Calculated minimum direct gap and mean nearest-neighbour distance of films with (010) faces

We calculated the minimum direct gap and mean nearest-neighbour distance of 9 films with (010) faces. The calculations used PBEsol and were run in VASP 6.6.1.

| crystal | crystal structure | film | minimum direct gap (eV) | mean nearest-neighbour distance (Å) |
|---|---|---|---|---|
| YTaO4(010) | P2/c | 5.4 Å | 4.7 | 1.943 |
| AlIn2As3(010) | Imm2 | 12.6 Å | 0.9 | 2.521 |
| NaLiAl2O4(010) | C2/m | 5.7 Å | 3.6 | 1.861 |
| MgZn2SnO4(010) | – | 11 Å, Sn at the surface | 2.4 | 1.972 |
| LaYO3(010) | P2_1/m | 7.5 Å | 3.2 | 2.212 |
| AlBAsN(010) | Cm | 6.6 Å | 1.1 | 1.665 |
| AlIn2SbAs2(010) | Imm2 | 8.7 Å | 0.7 | 2.594 |
| Na2CdSnSe4(010) | C2/m | 6.0 Å | 0.7 | 2.648 |
| Al2In3SbP4(010) | Cm | 4.1 Å | 1.6 | 2.418 |

Of the crystals in the table, 4 contain oxygen. They average 3.5 eV in minimum direct gap. The remaining crystals average 1.0 eV. The minimum direct gap and the mean nearest-neighbour distance tend to move in opposite directions. A larger minimum direct gap usually comes with a smaller mean nearest-neighbour distance. An exception to the trend: LaYO3(010) has a larger minimum direct gap than AlBAsN(010) (3.2 eV against 1.1 eV), but a larger mean nearest-neighbour distance (2.212 Å against 1.665 Å).